The table lists the density of states near the Fermi level and work function of 17 films that contain phosphorus, calculated with PBEsol in VASP. The geometries used here came from an earlier relaxation with PBE.

| crystal | crystal structure | film | DOS within 0.2 eV of the Fermi level (states/eV per atom) | work function (eV) |
|---|---|---|---|---|
| Fe2CuAuP2(001) | – | 8 Å, P at the surface | 1.2 | 4.386 |
| ZrHfNiP(010) | P2_1/m | 5.4 Å | 1.2 | 3.642 |
| TiNbP2(100) | Imm2 | 6.6 Å | 1.0 | 4.655 |
| Nb2AsP(010) | Imm2 | 5.1 Å | 0.9 | 4.462 |
| Cr3SbP2(001) | – | 9 Å, Sb at the surface | 0.8 | 4.714 |
| MoP(11-20) | WC type | 11.3 Å | 0.7 | 4.652 |
| LaNi2P2(100) | I4/mmm | 8.0 Å | 0.7 | 3.964 |
| CoWP(001) | Pnma | 13.5 Å | 0.7 | 4.434 |
| In2SbP(11-20) | R-3m | 6.0 Å | 0.7 | 4.162 |
| Nb2BP(11-20) | P6_3/mmc | 8.4 Å | 0.6 | 4.126 |
| MnP(001) | Pnma | 11.7 Å | 0.6 | 4.993 |
| Ca2P(11-20) | R-3m | 6.2 Å | 0.6 | 2.812 |
| Mo5AsP4(10-10) | – | 14 Å, As at the surface | 0.5 | 4.668 |
| MoP2(100) | C2/m | 14.9 Å | 0.4 | 4.662 |
| WP2(010) | Cmc2_1 | 22.4 Å | 0.3 | 4.968 |
| ScP(110) | rock salt | 11.3 Å | 0.2 | 4.228 |
| Li2AuP(0001) | P6_3/mmc | 15.6 Å | 0.1 | 2.022 |

We saw no clear link between the density of states near the Fermi level and the work function of these crystals.